## Crystals of 5 elements compared by shear modulus and formation energy

This entry collects the shear modulus and formation energy of 10 crystals of 5 elements. All values come from PET-OMAD-S calculations run in UPET.

```
crystal          structure  shear modulus (GPa)  formation energy (eV/atom)
Al2GaInB2Sb6            C2                28.64                        0.20
Al5GaIn2As6N2           Cm                39.09                       -0.36
AlGaIn2Sb2As2           Pm                25.06                       -0.17
Cd2Pb2TeSe2S            Pm                14.51                       -0.45
Cd3Hg3Te2SeS3         P31m                13.41                       -0.30
Al2GaInBAs5            R3m                35.29                       -0.12
Al6Ga4In2As3P9          P1                38.09                       -0.41
CuAgHgPbS4             I-4                15.91                       -0.18
TaNb2VAs2P2         Pmn2_1                93.81                       -0.84
Al3Ga2In4Sb3As6         Cm                25.92                       -0.19
```

The highest formation energy in the set belongs to Al2GaInB2Sb6 (0.20 eV/atom), and the lowest belongs to TaNb2VAs2P2 (-0.84 eV/atom). Whatever the formation energy, the shear modulus varies without any evident dependence on it in this set.